Crystals of space group P2/m that contain chlorine: lattice parameter c, effective electron mass and minimum direct gap

This table holds lattice parameter c, effective electron mass and minimum direct gap for 6 crystals of space group P2/m that contain chlorine, each obtained from r2SCAN calculations run in VASP.

```
crystal   c (Å)  electron mass (mₑ)  minimum direct gap (eV)
GaCdS2Cl   7.81                 0.2                    1.169
InCdS2Cl   7.92                 0.2                    1.189
Y4AsClO4   6.78                 0.7                    1.584
ScCdS2Cl   8.00                 0.3                    1.647
AlCdS2Cl   7.79                 0.3                    2.062
CaBrCl     6.66                 0.7                    5.406
```

Where the lattice parameter c is larger, the effective electron mass is usually smaller. The trend breaks for ScCdS2Cl and GaCdS2Cl. Although the lattice parameter c of ScCdS2Cl is larger, at 8.00 Å against 7.81 Å, its effective electron mass of 0.3 mₑ is larger than the 0.2 mₑ of GaCdS2Cl.

The lattice parameter c is largest for ScCdS2Cl at 8.00 Å and smallest for CaBrCl at 6.66 Å. Lattice parameter c down the group, one element varied: AlCdS2Cl 7.79 Å, GaCdS2Cl 7.81 Å, InCdS2Cl 7.92 Å. Each step is an increase. Whether every crystal here can actually be made is not settled by these calculations, and some are known only on paper.